## Crystals that contain oxygen: minimum direct gaps

The values below are calculated, not measured. They give the minimum direct gaps of 12 crystals that contain oxygen, from LDA runs in SIESTA 5.4.2. The structures used here come from an earlier relaxation with r2SCAN. The mean atomic mass comes from the formula alone, not from the calculations.

| crystal | minimum direct gap (eV) | mean atomic mass (u) |
|---|---|---|
| Y2TaNbO8 (P2) | 3.72 | 48.30 |
| ZrHfSi2O8 (P2) | 3.21 | 37.82 |
| Sr2ZrSnO6 (I4/m) | 3.90 | 48.12 |
| TaNbO5 (P2/m) | 1.62 | 50.55 |
| Y2GaInO6 (R3) | 2.88 | 45.83 |
| Hf3TiO8 (P-43m) | 3.45 | 59.28 |
| ZrHfGe2O8 (P2) | 2.94 | 45.25 |
| CoHO2 (Pnnm) | 0.69 | 22.98 |
| MnCO3 (R-3c) | 2.03 | 22.99 |
| CaSn2PbO6 (Fm-3m) | 1.14 | 58.07 |
| ZrHfSn2O8 (P2) | 2.89 | 52.93 |
| ScTaSn2O6 (P4/mmm) | 1.58 | 55.93 |

The minimum direct gap is largest for Sr2ZrSnO6 (3.90 eV) and smallest for CoHO2 (0.69 eV). We see no clear link between the minimum direct gap and the mean atomic mass in these data.